# Calculated electron affinity, mean nearest-neighbour distance and ionisation energy of films with (11-20) faces that contain carbon

The table lists the electron affinity, mean nearest-neighbour distance and ionisation energy of 9 films with (11-20) faces that contain carbon, calculated with PBEsol in the unnamed code.

\begin{tabular}{lrrrrr}
\hline
crystal & crystal structure & film & electron affinity (eV) & mean nearest-neighbour distance (Å) & ionisation energy (eV) \\
\hline
Ga2CO(11-20) & R3m & 8.2 Å & 4.9 & 1.9172 & 5.0 \\
Si9C(11-20) & R3m & 3.7 Å & 4.6 & 2.1374 & 5.2 \\
W2CO(11-20) & P3m1 & 7.3 Å & 4.5 & 2.0122 & 4.6 \\
Si2GeC(11-20) & P3m1 & 8.6 Å & 4.5 & 2.0563 & 4.6 \\
Si5Ge4C(11-20) & R3m & 3.8 Å & 4.5 & 2.1939 & 5.1 \\
Al2TeC(11-20) & R3m & 5.4 Å & 4.2 & 2.0912 & 4.4 \\
GeSn5C4(11-20) & R3m & 7.5 Å & 4.2 & 2.1877 & 4.6 \\
Hf2TiSi3C6(11-20) & – & 10 Å, Ti at the surface & 3.6 & 1.9174 & 4.1 \\
K2PtC2(11-20) & P-3m1 & 12.7 Å & 2.3 & 2.0419 & 2.5 \\
\hline
\end{tabular}

The electron affinity and the ionisation energy tend to increase together across the table. Contrary to this tendency, the ionisation energy of Ga2CO(11-20) (5.0 eV) is lower than that of Si9C(11-20) (5.2 eV), even though the electron affinity of Ga2CO(11-20) (4.9 eV) is larger than that of Si9C(11-20) (4.6 eV). Of the crystals listed, Ga2CO(11-20) has the largest electron affinity (4.9 eV) and K2PtC2(11-20) the smallest (2.3 eV).